The following table contains the net spin moment per atom and degree of spin polarisation near the Fermi level of 11 crystals of four elements. None of the values are measured. They were obtained from calculations with PBE in FLEUR. The atomic positions and cell shapes were optimized in advance with another method, PBEsol. The mean atomic mass needs no calculation, since it is determined by the formula of each crystal.

```
crystal             net moment per atom (μB)  mean atomic mass (u)  degree of spin polarisation (%)
LaSmSb2Te2 (P4mm)                      0.874                131.33                             81.9
LiDy4Cd2Fe (R-3m)                      2.556                117.20                             89.6
Co2Ni2PdPt3 (P4mm)                     0.816                115.86                             61.5
Mn2FePd4Pt (Pmm2)                      1.524                 98.31                             29.8
Ti4FeCuIr2 (R-3m)                      0.067                 86.91                             31.6
Ba2CoHgO4 (P4/mmm)                     0.227                 74.77                             49.0
AlFeCu3Pd3 (P-4m2)                     0.451                 74.09                             60.1
TaNb2VN4 (P4/mmm)                      0.111                 59.22                              9.8
KTiPBr (R3m)                           0.250                 49.46                             95.7
Sr2VMnO6 (P4/mmm)                      0.276                 37.71                             26.7
YTiAl2O6 (P4/mmm)                      0.100                 28.67                             99.9
```

The values of degree of spin polarisation near the Fermi level span the interval between TaNb2VN4, at 9.8 %, and YTiAl2O6, at 99.9 %. In this table, the net spin moment per atom and the degree of spin polarisation near the Fermi level show no clear relation to each other.